The table below lists the volume per atom and formation energy of 14 crystals of space group Pm that contain tin, calculated with PBEsol in GPAW.

| crystal | volume per atom (Å³) | formation energy (eV/atom) |
|---|---|---|
| ZrGeSn2O8 | 11.6 | -2.1535 |
| Si4SnC3 | 13.4 | 0.5273 |
| Mo2Sn2N5F5 | 14.6 | -0.9220 |
| CuAgPdSn | 15.9 | -0.2015 |
| Si2Sn3C3 | 16.9 | 0.5820 |
| CuAg5Sn2 | 17.5 | -0.0195 |
| Mg2Sn2SeS3 | 21.5 | -0.8778 |
| SiGe10Sn4C | 23.6 | 0.2369 |
| ZrSiGe4Sn2 | 26.7 | 0.2071 |
| Sn6Te2Se3S | 27.2 | -0.3833 |
| Si7GeSn12 | 28.6 | 0.1176 |
| HgSnPb2Te3Se | 30.7 | -0.2847 |
| Sr4Ca4Ge3Sn | 30.8 | -0.6443 |
| K2GeSnBr6 | 33.9 | -1.2362 |

The highest formation energy belongs to Si2Sn3C3, at 0.5820 eV/atom. The lowest belongs to ZrGeSn2O8, at -2.1535 eV/atom. The volume per atom does not follow the formation energy in any clear way in this set.